For 14 crystals of space group Amm2, I calculated the minimum optical phonon frequency and maximum zone-centre phonon frequency without LO shift with PET-OMAD-S in UPET, and the results are in the table below. As for the mean atomic mass, that is taken from the formula rather than calculated.

| crystal | min. optical phonon at Γ (cm⁻¹) | max. phonon at Γ, no LO shift (cm⁻¹) | mean atomic mass (u) |
|---|---|---|---|
| Ca2CdSb | 67.09 | 171.1 | 79 |
| Sr2Zn5Pt5 | 54.94 | 248.3 | 123 |
| TiNbGe4 | 90.33 | 265.1 | 72 |
| CuSbS2 | -79.50 | 282.7 | 62 |
| Ti3Zn4W3 | 53.42 | 358.6 | 96 |
| La2Al4Cu3Ag3 | 64.35 | 366.5 | 75 |
| NaLiCl2 | 39.09 | 384.1 | 25 |
| YNbSi4 | 150.11 | 444.6 | 49 |
| TaVSi4 | 125.18 | 446.2 | 57 |
| Zr2TiMoSi8 | 119.21 | 449.0 | 46 |
| BaTiO3 | -71.78 | 515.3 | 47 |
| Ga2In3BN6 | -696.11 | 778.8 | 48 |
| TiWO5 | -353.97 | 837.5 | 45 |
| W3TeO12 | -118.43 | 1035.2 | 54 |

Crystals with a higher mean atomic mass mostly have a lower maximum zone-centre phonon frequency without LO shift, though not in every case. W3TeO12 and NaLiCl2 go the other way. The mean atomic mass is 54 u for W3TeO12 and 25 u for NaLiCl2, so higher for W3TeO12, but the maximum zone-centre phonon frequency without LO shift of W3TeO12 is higher, 1035.2 cm⁻¹ against 384.1 cm⁻¹.

Looking at maximum zone-centre phonon frequency without LO shift, W3TeO12 comes out highest at 1035.2 cm⁻¹ and Ca2CdSb lowest at 171.1 cm⁻¹. The 3 crystals that contain oxygen have a mean maximum zone-centre phonon frequency without LO shift of 796.0 cm⁻¹, and the others one of 381.4 cm⁻¹.

Any negative entries among the phonon frequencies are how imaginary frequencies are listed. Where they appear, the structure is not stable in this form.